## Table of crystals of space group Pmm2 that contain nitrogen with their lattice parameter a and formation energy

The table lists the lattice parameter a and formation energy of 8 crystals of space group Pmm2 that contain nitrogen, calculated with rSCAN in VASP. Unlike the other columns, the mean atomic mass comes from the formula alone, not from the calculations.

```
crystal   mean atomic mass (u)  a (Å)  formation energy (eV/atom)
AlGaPN                      35  3.482                      -0.638
AlAsPN                      37  3.308                      -0.169
YSc2InN4                    44  3.285                      -1.554
AlGaBiN                     80  3.262                      -0.134
TiWN2                       65  2.786                      -1.228
TiNbN2                      42  2.780                      -1.489
TiMoN2                      43  2.767                      -1.284
AlBPN                       21  2.716                      -0.433
```

We find no clear pattern between the formation energy and the lattice parameter a in these crystals.